**Computed values of net spin moments per atom for crystals that contain cobalt**

The table below lists the net spin moments per atom of 11 crystals that contain cobalt, as I calculated them with PBE in FLEUR. No calculation was needed for the mean atomic mass, since the formula fixes it.

```
crystal              net moment per atom (μB)  mean atomic mass (u)
Co3Ir (Pmm2)                             1.26                 92.25
Co3Mo (P6_3/mmc)                         0.19                 68.19
MnCo7 (Cmm2)                             1.71                 58.43
TiCo2Sn (Heusler)                        0.50                 71.11
CoAg (P4/mmm)                            0.90                 83.40
Co3Cu2 (Immm)                            0.98                 60.78
Fe8Co7Ni (P4/mmm)                        2.23                 57.37
AlCoAgIr (F-43m)                         0.32                 96.50
CoNi2Cu4Pt (P4/mmm)                      0.32                 78.20
TaCo2 (cubic Laves)                      0.22                 99.61
MnFe6Co (P4/mmm)                         2.03                 56.12
```

Of the crystals listed, Fe8Co7Ni has the largest net spin moment per atom (2.23 μB) and Co3Mo the smallest net spin moment per atom (0.19 μB). As a rule, the mean atomic mass falls as the net spin moment per atom rises in this table, though not in every case. The tendency does not hold for Co3Ir and Co3Mo. The net spin moment per atom of Co3Ir is larger (1.26 μB against 0.19 μB), but its mean atomic mass (92.25 u) is higher than that of Co3Mo (68.19 u).